**Calculated longitudinal speeds of sound of crystals of three elements**

The table gives the longitudinal speeds of sound calculated for 11 crystals of three elements. The calculations were performed with Quantum ESPRESSO at the PBE level. No calculation is involved in the mean atomic mass, which is fixed by the formula of each compound.

```
crystal                     longitudinal speed of sound (km/s)  mean atomic mass (u)
Y4PN3 (Pm-3m)                                            6.947                 53.58
Al4N3F3 (C2)                                             8.572                 20.69
KNiF3 (cubic perovskite)                                 5.738                 30.96
Cs2CdF4 (I4/mmm)                                         3.153                 64.89
ScInN2 (Pmmn)                                            7.048                 46.95
NaLi3H4 (Pm-3m)                                          8.563                  5.98
CsHgCl3 (cubic perovskite)                               3.007                 87.97
Y2ZnSe4 (spinel)                                         4.212                 79.87
SrPbCl4 (R-3m)                                           3.538                 72.77
Na4HI3 (Pm-3m)                                           2.970                 59.21
SrNbO3 (cubic perovskite)                                7.098                 45.70
```

The highest longitudinal speed of sound in the table is found for Al4N3F3 (8.572 km/s), and the lowest for Na4HI3 (2.970 km/s). On the whole, crystals with a higher mean atomic mass are found to have a lower longitudinal speed of sound. A deviation is observed for Y2ZnSe4 compared with Na4HI3. Its mean atomic mass is higher (79.87 u against 59.21 u), but its longitudinal speed of sound (4.212 km/s) is higher than that of Na4HI3 (2.970 km/s).